### Crystals of space group P4/m compared by density of states near the Fermi level and volume per atom

For 7 crystals of space group P4/m, the density of states near the Fermi level and volume per atom below were calculated with r2SCAN in the unnamed code. The mean atomic mass follows directly from the formula and is not a calculated value.

```
crystal     mean atomic mass (u)  DOS within 0.2 eV of the Fermi level (states/eV per atom)  volume per atom (Å³)
Mg4GaNi5                   46.04                                                      0.563                 13.33
CrReS6                     53.82                                                      0.424                 19.34
VCrNi8                     57.25                                                      1.217                 10.63
Ti2Ga3                     60.98                                                      0.493                 15.48
GaCd4Ni5                   81.28                                                      0.523                 14.14
La4InSi4Sn                 90.15                                                      0.433                 25.63
Ta2In3                    141.27                                                      0.537                 19.90
```

Of these, La4InSi4Sn has the largest volume per atom (25.63 Å³) and VCrNi8 the smallest volume per atom (10.63 Å³). As a tendency, the volume per atom is smaller where the density of states near the Fermi level is higher. The tendency does not hold for Ta2In3 against Ti2Ga3. With a density of states near the Fermi level of 0.537 states/eV per atom against 0.493 states/eV per atom, Ta2In3 still has a volume per atom of 19.90 Å³, which is larger than the 15.48 Å³ of Ti2Ga3. Split the table: 3 crystals contain nickel, with a mean volume per atom of 12.70 Å³. The others average 20.09 Å³.